### Results for point defects in crystals that contain iron: density of states near the Fermi level and change in volume per atom

The table below lists density of states near the Fermi level and change in volume per atom for 8 point defects in crystals that contain iron, all calculated with PBEsol in VASP.

| crystal | crystal structure | defect | DOS within 0.4 eV of the Fermi level (states/eV per atom) | change in volume (%) |
|---|---|---|---|---|
| Fe3N | P6_322 | 25% C | 0.91 | 0.024 |
| Ba2NbFeO6 | P4/mmm | 8.33% N | 0.22 | −1.808 |
| FePdSi4 | R-3m | Ni-doped, cell of 24 atoms | 0.46 | −2.681 |
| Ba2TaFeO6 | P4/mmm | 16.7% N | 0.20 | −2.806 |
| FeRh | CsCl type | Ag-doped, cell of 32 atoms | 1.09 | 0.611 |
| MnFeNi6 | P4/mmm | 16.7% Li, −2% biaxial strain in the (001) plane | 0.79 | 0.157 |
| FeHO2 | Pnma | 12.5% N | 0.49 | 0.625 |
| Fe3CoNi2 | P4/mmm | 12.5% Zn | 1.04 | 0.305 |

The change in volume per atom is largest for FeHO2 with 12.5% N, at 0.625 %, and smallest for Ba2TaFeO6 with 16.7% N, at −2.806 %. Sorting by density of states near the Fermi level mostly sorts by change in volume per atom as well: crystals with a higher density of states near the Fermi level generally show a larger change in volume per atom. Fe3N with 25% C goes against this: its density of states near the Fermi level is higher than that of FeHO2 with 12.5% N (0.91 states/eV per atom against 0.49 states/eV per atom), yet its change in volume per atom is smaller (0.024 % against 0.625 %).